Ran 7 films that contain arsenic in CP2K with PBE. The table lists the resulting work function and density of states near the Fermi level. Geometry came from an earlier relaxation with LDA, not with the method used here.

| crystal | crystal structure | film | work function (eV) | DOS within 0.2 eV of the Fermi level (states/eV per atom) |
|---|---|---|---|---|
| PdAs2(001) | Pa-3 | 8.9 Å | 4.7 | 0.4 |
| CrCoAs(100) | P4/nmm | 3.5 Å | 4.4 | 1.1 |
| NbMoAs2(100) | Imm2 | 6.7 Å | 4.3 | 0.9 |
| Mo3AsP2(10-10) | – | 8 Å, As at the surface | 4.6 | 0.6 |
| InPt2As(100) | Pmn2_1 | 7.4 Å | 4.6 | 0.4 |
| LaPd2As2(100) | I4/mmm | 10.6 Å | 3.8 | 0.4 |
| TaNbAsP(100) | Imm2 | 6.7 Å | 4.7 | 0.6 |

Checked density of states near the Fermi level against work function. No clear relation in this set.